Gathered in the table are 12 crystals that contain zinc, together with their density of states near the Fermi level and formation energy as calculated with GPAW using PBEsol. These calculations leave open whether each of the crystals can be made, and several of them have so far existed only on paper.

```
crystal     structure  DOS within 0.2 eV of the Fermi level (states/eV per atom)  formation energy (eV/atom)
ZnRhP2            R3m                                                      0.428                      −0.128
ZnSiP2            R3m                                                      0.144                      −0.198
Zn2PdPt          Cmcm                                                      0.191                      −0.576
SrZn5          P6/mmm                                                      0.374                      −0.200
Zn2CrGe2         Imm2                                                      0.346                       0.225
Zn4CdAu2Pd       R-3m                                                      0.263                      −0.255
Zn3FeC4          Immm                                                      0.296                       0.758
Zn3Pt3As2        Pmm2                                                      0.436                      −0.163
ZnCuS2           P3m1                                                      0.461                      −0.482
ZnCu2PbS4         I-4                                                      0.255                      −0.393
YZnNi4           Cmmm                                                      0.665                      −0.394
MgZnGa2Ge2       P3m1                                                      0.334                       0.034
```

Within this table, the formation energy and the density of states near the Fermi level show no clear relation to each other. Although the formation energies of ZnCu2PbS4 (−0.393 eV/atom) and YZnNi4 (−0.394 eV/atom) are almost equal, their densities of states near the Fermi level differ markedly, at 0.255 states/eV per atom and 0.665 states/eV per atom.